Point defects in crystals that contain tellurium: calculated outward shift of the neighbours and maximum shift of a host atom

The table below lists 12 point defects in crystals that contain tellurium together with their outward shift of the neighbours and maximum shift of a host atom, all of which were calculated with SevenNet-l3i5+D3(BJ) in SevenNet.

```
crystal	crystal structure	defect	mean outward shift of neighbours (Å)	max. shift of a host atom (Å)
Cd6TeSe5	R3	Se-on-Cd antisite (site 3 of 4), cell of 24 atoms	-0.019	0.179
CdTe	wurtzite	Cd-on-Te antisite, cell of 36 atoms	0.078	0.164
ScBiSb2Te6	–	Te vacancy (site 2 of 6), sheet, cell of 19 atoms	0.150	0.421
ZnCdTeSe	R3m	Cd-on-Zn antisite, cell of 28 atoms	0.155	0.162
Ga2TeSe	P6_3mc	Se-on-Te antisite, cell of 32 atoms	-0.074	0.074
Na5AgTeO2	P4/mmm	O vacancy, cell of 35 atoms	-0.283	0.283
Cs2TeCl6	Fm-3m	Cl vacancy, cell of 35 atoms	-0.086	0.242
SbAsTe2S	–	S-on-As antisite, sheet, cell of 35 atoms	0.062	0.539
Sb2Te3	–	Te-on-Sb antisite, sheet, cell of 35 atoms	-0.012	0.030
WMoTeS3	P3m1	W vacancy, cell of 23 atoms	-0.102	0.124
GaIn3Te2Se2	P3m1	Te-on-Se antisite (site 1 of 2), cell of 32 atoms	0.084	0.085
BiSb3Te3Se3	R3m	Bi-on-Se antisite (next to 3 Bi and 3 Sb), cell of 30 atoms	0.079	0.129
```

The outward shift of the neighbours ranges from -0.283 Å for the O vacancy in Na5AgTeO2 up to 0.155 Å for the Cd-on-Zn antisite in ZnCdTeSe, so these two crystals mark the smallest and the largest outward shift of the neighbours in the table. In this table, the outward shift of the neighbours and the maximum shift of a host atom show no clear relation to each other.